Below are 11 crystals of three elements. Their band gap and mean nearest-neighbour distance come from calculations with AM05, run in Quantum ESPRESSO. The mean atomic mass is not a calculated result. It follows directly from the formula of each crystal.

```
crystal,structure,mean atomic mass (u),band gap (eV),mean nearest-neighbour distance (Å)
Mg2SiO4,spinel,20.1,4.9,1.789
YAlO3,I4/mcm,32.8,3.7,1.965
ScInO3,R-3,41.6,3.0,2.068
La2MgO4,I4/mmm,52.3,2.4,2.125
CsGeCl3,cubic perovskite,62.4,0.8,2.849
Cd2SeS,P-4m2,84.0,0.7,2.565
Cd2TeSe,P-4m2,107.8,0.4,2.708
YGaN2,P-4m2,46.7,0.4,2.068
BaLiBi,P-6m2,117.8,0.3,3.109
InAuO,P4/mmm,109.3,0.0,2.301
TiPdSi2,Pmmm,52.6,0.0,2.642
```

Sorting the rows by mean atomic mass reveals a pattern. Crystals whose mean atomic mass is higher tend to have a band gap that is smaller, though not in every case. Not every pair fits. Compare Cd2TeSe (mean atomic mass 107.8 u, band gap 0.4 eV) with TiPdSi2 (mean atomic mass 52.6 u, band gap 0.0 eV). The mean atomic mass is higher for Cd2TeSe, and yet the band gap is larger. The same kind of exception appears for CsGeCl3 and YGaN2. Although CsGeCl3 has the higher mean atomic mass of the two (62.4 u against 46.7 u), its band gap of 0.8 eV is larger than that of YGaN2, which is 0.4 eV. The 5 crystals that contain oxygen have a mean band gap of 2.8 eV. For the rest, the mean is 0.4 eV. A useful pair is La2MgO4 and TiPdSi2. Their mean atomic mass is almost equal (52.3 u and 52.6 u), but the band gap is 2.4 eV for La2MgO4 and 0.0 eV for TiPdSi2.